This file covers 7 crystals of space group I-4 that contain sulfur. Their minimum direct gap and lattice parameter a are results of calculations with HSE06 in VASP, not measured values.

| crystal | minimum direct gap (eV) | a (Å) |
|---|---|---|
| CuAgHgGeS4 | 1.2 | 5.609 |
| In4SeC2S | 1.3 | 5.631 |
| AlGaAu2S4 | 1.5 | 5.634 |
| Ga4SeC2S | 2.2 | 5.158 |
| Al4SeC2S | 2.3 | 5.092 |
| ZnCuAgSiS4 | 2.4 | 5.302 |
| ZnAg2SiS4 | 3.0 | 5.714 |

Within the present data, the minimum direct gap gives little indication of the lattice parameter a. Averaged over the 3 crystals that contain selenium, the lattice parameter a is 5.294 Å, while the remaining crystals average 5.565 Å. The series Al4SeC2S 5.092 Å, Ga4SeC2S 5.158 Å, In4SeC2S 5.631 Å shows the lattice parameter a increasing with each substitution further down the group.